Effective hole mass and volume per atom of crystals that contain strontium

This table holds effective hole mass and volume per atom for 7 crystals that contain strontium. The values come from PBE calculations in SIESTA.

\begin{tabular}{lrr}
\hline
crystal & hole mass (mₑ) & volume per atom (Å³) \\
\hline
SrSe (rock salt) & 0.423 & 31.5 \\
BaSrHf2O6 (Amm2) & 0.890 & 14.4 \\
SrZn3O4 (R-3m) & 1.176 & 11.6 \\
SrCaHfGeO6 (F-43m) & 1.191 & 12.6 \\
Sr3P4 (Fdd2) & 1.220 & 26.6 \\
Sr2HfSnO6 (Fm-3m) & 1.237 & 14.2 \\
SrF2 (Pnma) & 2.268 & 15.1 \\
\hline
\end{tabular}

The volume per atom does not follow the effective hole mass in any clear way here. Sr3P4 and Sr2HfSnO6 have nearly the same effective hole mass (1.220 mₑ and 1.237 mₑ) but clearly different volume per atom: 26.6 Å³ against 14.2 Å³. The volume per atom ranges from 11.6 Å³ for SrZn3O4 to 31.5 Å³ for SrSe.

Because PBE usually overestimates volumes slightly, the resulting densities are slightly too low.